### Computed maximum shift of a host atom and density of states near the Fermi level for tellurium vacancies in crystals that contain tellurium

Using rVV10 in the unnamed plane-wave code, we calculated the maximum shift of a host atom and density of states near the Fermi level of 10 tellurium vacancies in crystals that contain tellurium, and the results are listed below.

```
crystal      crystal structure                                       defect  max. shift of a host atom (Å)  DOS within 0.4 eV of the Fermi level (states/eV per atom)
V2Mo2Te7Se                P3m1   Te vacancy (site 6 of 7), cell of 35 atoms                          1.721                                                      0.394
CuTe                      Pmmn                 Te vacancy, cell of 31 atoms                          0.680                                                      0.477
ZrTe2                CdI2 type                 Te vacancy, cell of 26 atoms                          0.328                                                      0.413
GaGe3BiTe6                  Cm   Te vacancy (site 1 of 6), cell of 32 atoms                          0.316                                                      0.352
Zr3TiTe7Se                P3m1   Te vacancy (site 4 of 7), cell of 35 atoms                          0.312                                                      0.579
GaAuSb2Te5                P3m1   Te vacancy (site 4 of 5), cell of 35 atoms                          0.286                                                      0.480
Ge3Bi2Te6                  R3m   Te vacancy (site 2 of 6), cell of 32 atoms                          0.282                                                      0.355
Sc2GeTe2Se2                R3m  Te vacancy (next to 3 Ge), cell of 27 atoms                          0.168                                                      0.288
WMoTe4                  P2_1/m   Te vacancy (site 2 of 4), cell of 23 atoms                          0.149                                                      0.387
W2Mo2Te7Se                  Pm   Te vacancy (site 5 of 7), cell of 23 atoms                          0.120                                                      0.420
```

The largest maximum shift of a host atom in the table belongs to the Te vacancy in V2Mo2Te7Se (1.721 Å). The smallest maximum shift of a host atom belongs to the Te vacancy in W2Mo2Te7Se (0.120 Å). In this table, density of states near the Fermi level and maximum shift of a host atom show no clear relation to each other.